This page collects the calculated lattice parameters a of 8 crystals with the cubic Laves structure, obtained with vdW-DF-C09 in SIESTA. The mean atomic mass is not a calculated result but follows from the formula.

| crystal | a (Å) | mean atomic mass (u) |
|---|---|---|
| HfCd2 | 7.8598 | 134.4 |
| LaAg2 | 8.1183 | 118.2 |
| HfZn2 | 7.2310 | 103.1 |
| HfNi2 | 6.8173 | 98.6 |
| ZrMo2 | 7.5461 | 94.4 |
| CaPd2 | 7.5894 | 84.3 |
| CaNi2 | 7.0597 | 52.5 |
| CaAl2 | 7.9546 | 31.3 |

Of all entries, LaAg2 has the largest lattice parameter a (8.1183 Å) and HfNi2 the smallest lattice parameter a (6.8173 Å). Across these crystals, mean atomic mass and lattice parameter a do not follow each other in any clear way.